**The densities of states near the Fermi level of crystals that contain indium from calculation**

Below are the densities of states near the Fermi level of 18 crystals that contain indium. They were calculated, not measured. The method was PBE, and the program was Quantum ESPRESSO 7.5. Each crystal structure was first relaxed with PBEsol. The present values were calculated afterwards. Mean atomic masses come from the formulas alone. No calculation was needed for them.

| crystal | mean atomic mass (u) | DOS within 0.2 eV of the Fermi level (states/eV per atom) |
|---|---|---|
| Ga2In2Sb3P (R3m) | 95.7 | 0.089 |
| InTlBi2 (P3m1) | 184.3 | 0.107 |
| GaInSbN (R3m) | 80.1 | 0.233 |
| ScTaInC (P6_3mc) | 88.2 | 0.278 |
| Li3In2Bi2 (C2/m) | 95.5 | 0.299 |
| GaInTeSe (P3m1) | 97.8 | 0.309 |
| In2Ag (C2/m) | 112.5 | 0.312 |
| LaIn5Ir (P4/mmm) | 129.3 | 0.325 |
| In4CN3 (Pm-3m) | 64.2 | 0.334 |
| Al3InCu2 (Fmm2) | 53.8 | 0.349 |
| Al2GaInSe6 (P-3m1) | 71.2 | 0.351 |
| Sr2InTlCd4 (R-3m) | 118.0 | 0.393 |
| LuYGa2In4 (Pmm2) | 107.8 | 0.399 |
| In2SbAs (Cm) | 106.6 | 0.415 |
| InNi3AuBi (P3m1) | 116.1 | 0.430 |
| InNi3CuAg (P3m1) | 77.1 | 0.533 |
| Cs2InCoF6 (Fm-3m) | 55.4 | 0.869 |
| Nb6InCd (Pm-3) | 98.1 | 1.503 |

The density of states near the Fermi level ranges from 0.089 states/eV per atom for Ga2In2Sb3P to 1.503 states/eV per atom for Nb6InCd. No clear tendency links the density of states near the Fermi level to the mean atomic mass here. Calculations of this kind leave open whether each crystal can be made. Some of the crystals exist only on paper.